## Crystals that contain gallium: longitudinal speed of sound, estimated Vickers hardness and Debye temperature

The table lists the longitudinal speed of sound, estimated Vickers hardness and Debye temperature of 8 crystals that contain gallium. All values were calculated with PET-OMAD-S in UPET.

```json
[
  {"crystal": "GaIn4Sb5 (Imm2)", "longitudinal speed of sound (km/s)": 3.48, "estimated Vickers hardness (GPa)": 3.1, "elastic Debye temperature (K)": 196.0},
  {"crystal": "Ga3InSb4 (Pmm2)", "longitudinal speed of sound (km/s)": 3.74, "estimated Vickers hardness (GPa)": 3.6, "elastic Debye temperature (K)": 221.5},
  {"crystal": "Al3GaSb3P (Amm2)", "longitudinal speed of sound (km/s)": 4.68, "estimated Vickers hardness (GPa)": 4.3, "elastic Debye temperature (K)": 286.3},
  {"crystal": "Al2Ga2Sb3P (Amm2)", "longitudinal speed of sound (km/s)": 4.51, "estimated Vickers hardness (GPa)": 4.3, "elastic Debye temperature (K)": 277.1},
  {"crystal": "Ga2In2AsN3 (Cm)", "longitudinal speed of sound (km/s)": 4.94, "estimated Vickers hardness (GPa)": 5.9, "elastic Debye temperature (K)": 329.9},
  {"crystal": "Ga3AsPN (P3m1)", "longitudinal speed of sound (km/s)": 5.32, "estimated Vickers hardness (GPa)": 6.4, "elastic Debye temperature (K)": 366.3},
  {"crystal": "Ga3B2P5 (R3m)", "longitudinal speed of sound (km/s)": 6.83, "estimated Vickers hardness (GPa)": 9.0, "elastic Debye temperature (K)": 510.1},
  {"crystal": "GaAlN2 (Cm)", "longitudinal speed of sound (km/s)": 8.37, "estimated Vickers hardness (GPa)": 16.1, "elastic Debye temperature (K)": 708.2}
]
```

The order by longitudinal speed of sound matched the order by Debye temperature for every crystal in the table.